The maximum atomic spin moment and degree of spin polarisation near the Fermi level of 8 crystals of space group P-6m2 were computed in VASP at the r2SCAN level and are listed here. All calculations use structures previously relaxed with PBE. The mean atomic mass column is derived from each formula rather than computed.

```
crystal   mean atomic mass (u)  max. spin moment of an atom (μB)  degree of spin polarisation (%)
ZnCo4Pb                  84.72                               1.9                            68.76
Ru4SiGe                  84.17                               1.1                            48.40
CrW2N3                   76.95                               2.4                            56.29
AlCo6W                   70.55                               1.3                            47.66
Co3Cu                    60.09                               1.9                            70.69
KMoAsCl2                 56.17                               1.6                             7.84
ScCo4Si                  51.46                               1.8                            36.59
Y2MnCrO6                 38.07                               3.7                           100.00
```

The degree of spin polarisation near the Fermi level ranges from 7.84 % for KMoAsCl2 to 100.00 % for Y2MnCrO6. Crystals with a larger maximum atomic spin moment mostly have a higher degree of spin polarisation near the Fermi level as well. The tendency fails for KMoAsCl2 and Ru4SiGe. Although KMoAsCl2 has the larger maximum atomic spin moment, 1.6 μB against 1.1 μB, its degree of spin polarisation near the Fermi level of 7.84 % is lower than the 48.40 % of Ru4SiGe.